For 18 crystals that contain niobium we calculated the densities of states near the Fermi level with WC in FLEUR MaX-R8.1, and the results are gathered in the table below. Before these calculations, all structures were relaxed with r2SCAN. The mean atomic mass is not a result of the calculations but follows directly from the chemical formula.

| crystal | structure | mean atomic mass (u) | DOS within 0.2 eV of the Fermi level (states/eV per atom) |
|---|---|---|---|
| NbCo6Mo | P-6m2 | 68 | 0.995 |
| BaSrTiNbO6 | F-43m | 46 | 0.206 |
| TiTaNbN3 | Amm2 | 61 | 0.496 |
| NbGaRhRu | P4mm | 92 | 0.689 |
| Nb4MoCN4 | P3m1 | 54 | 0.238 |
| Nb3AlPtMo3 | R3 | 99 | 1.190 |
| NbNi3 | P6_3/mmc | 67 | 0.566 |
| NbNi3 | I4/mmm | 67 | 0.420 |
| TaNbCN | Pm | 75 | 0.581 |
| NbRh | P4/mmm | 98 | 0.825 |
| TiNbAlC | P-6m2 | 45 | 0.343 |
| NbNiGe | P6_3mc | 75 | 0.613 |
| Nb2GeC | P6_3/mmc | 68 | 0.364 |
| ZrNb2MoN4 | P3m1 | 54 | 0.323 |
| TaNbVC3 | P3m1 | 60 | 0.416 |
| NbWCN | P3m1 | 76 | 0.453 |
| Nb3Sb2 | R-3m | 104 | 0.686 |
| TiNb2Si6 | C222 | 45 | 0.260 |

Sorting the table by density of states near the Fermi level shows the mean atomic mass mostly rising with it, so crystals with a higher density of states near the Fermi level usually have a higher mean atomic mass. The tendency does not hold for NbCo6Mo and NbWCN. Although the density of states near the Fermi level of NbCo6Mo is higher (0.995 states/eV per atom against 0.453 states/eV per atom), its mean atomic mass is lower than that of NbWCN (68 u against 76 u). Taken as a group, the 4 crystals that contain titanium have a mean density of states near the Fermi level of 0.326 states/eV per atom, the others one of 0.597 states/eV per atom. Of all the crystals in the table, Nb3AlPtMo3 has the highest density of states near the Fermi level at 1.190 states/eV per atom, while BaSrTiNbO6 has the lowest at 0.206 states/eV per atom.